### Crystals of space group R-3m: elastic constant C33, elastic constant C44 and Young's modulus

The table below lists the calculated elastic constant C33, elastic constant C44 and Young's modulus of 15 crystals of space group R-3m. All values were obtained with PET-MAD-S 1.6 in UPET.

| crystal | C33 (GPa) | C44 (GPa) | Young's modulus (GPa) |
|---|---|---|---|
| CsRbH2 | 22.3 | 12.83 | 22.92 |
| Ca4Li2CdAg | 54.5 | 15.20 | 41.36 |
| GeSn4Te5 | 58.0 | 37.89 | 57.42 |
| Pb5Te2S3 | 66.8 | 38.60 | 62.30 |
| Ba5Al9 | 70.7 | 30.30 | 67.02 |
| In2TeS | 74.3 | 23.48 | 53.90 |
| CdSn3S4 | 88.0 | 31.33 | 61.44 |
| Tl4C3 | 97.9 | 28.61 | 90.67 |
| Sc4Te2Se | 103.2 | 37.83 | 78.77 |
| CuAgSn | 120.2 | 10.89 | 60.29 |
| NaLi4F5 | 140.9 | 44.48 | 107.98 |
| TiTaSi2 | 167.0 | 113.03 | 144.70 |
| TaNbSi2 | 194.9 | 122.88 | 172.14 |
| Nb5CN4 | 343.1 | 144.39 | 241.38 |
| Ta4V3C7 | 372.7 | 202.24 | 387.69 |

Among these crystals, Ta4V3C7 has the highest elastic constant C44 (202.24 GPa), while CuAgSn has the lowest (10.89 GPa). The Young's modulus and the elastic constant C44 tend to rise together: a higher Young's modulus usually comes with a higher elastic constant C44. Against this trend, Tl4C3 has a higher Young's modulus than GeSn4Te5 (90.67 GPa versus 57.42 GPa), and still the elastic constant C44 of Tl4C3 is lower: 28.61 GPa against 37.89 GPa. Among the entries, 3 contain tantalum. Their mean elastic constant C44 is 146.05 GPa, compared with 37.99 GPa for the rest.